### Table of refractive index, bulk modulus, shear modulus and minimum optical phonon frequency for crystals of space group Cm

This table collects calculated refractive index, bulk modulus, shear modulus and minimum optical phonon frequency for 8 crystals of space group Cm. The method throughout is PBEsol, and the program is the unnamed code.

| crystal | long-wavelength refractive index | bulk modulus (GPa) | shear modulus (GPa) | min. optical phonon at Γ (cm⁻¹) |
|---|---|---|---|---|
| CaCu2SiSeS3 | 2.72 | 67.3 | 19 | 51 |
| NbIn2SbO8 | 2.11 | 153.1 | 36 | 53 |
| Li2MgSiSe3S | 2.22 | 39.5 | 16 | 72 |
| Al2InAsP2 | 3.10 | 75.3 | 39 | 77 |
| Al4AsP3 | 2.93 | 83.1 | 44 | 87 |
| NbGa2SbO8 | 2.10 | 172.1 | 59 | 98 |
| ZrHfGe2O8 | 2.03 | 181.4 | 59 | 101 |
| NbAl2SbO8 | 2.00 | 178.4 | 76 | 115 |

The highest refractive index in the table belongs to Al2InAsP2 (3.10). The lowest refractive index belongs to NbAl2SbO8 (2.00). Broadly, the refractive index moves against the bulk modulus: a higher bulk modulus mostly goes with a lower refractive index. Al2InAsP2 and Li2MgSiSe3S show an exception. The bulk modulus is higher for Al2InAsP2 (75.3 GPa, against 39.5 GPa for Li2MgSiSe3S), yet the refractive index of Al2InAsP2 is higher: 3.10 against 2.22.